### Electron affinity, ionisation energy and minimum direct gap of selected single layers

The table lists the electron affinity, ionisation energy and minimum direct gap of 15 single layers, calculated with HSE06@PBE in GPAW. The geometries used here come from relaxations with PBE.

```
crystal,electron affinity (eV),ionisation energy (eV),minimum direct gap (eV)
MoO3,6.10,9.6,4.43
ZnHgCl4,4.61,8.4,3.76
In2S3,5.63,7.4,1.98
SnPbCl4,4.09,7.4,3.81
HfSnS4,6.00,7.2,1.85
CdI2,3.65,7.0,3.54
In2Se3,5.62,6.7,1.23
Be2SnSe6O,4.25,6.5,2.28
Al6Se5S,3.62,6.4,2.77
GeO,2.56,6.2,3.84
Bi5SbSe9,4.90,6.2,1.48
As2S3,4.31,6.0,1.92
SiPS3,3.68,5.8,2.43
InCl,2.25,5.8,3.54
SnTe,3.25,4.3,1.01
```

- The ionisation energy and the electron affinity tend to rise together.
- The tendency does not hold for CdI2 and Bi5SbSe9. Although CdI2 has the higher ionisation energy of the two (7.0 eV, 6.2 eV), its electron affinity of 3.65 eV is smaller than the 4.90 eV of Bi5SbSe9.
- MoO3 has the highest ionisation energy in the table (9.6 eV) and SnTe the lowest (4.3 eV).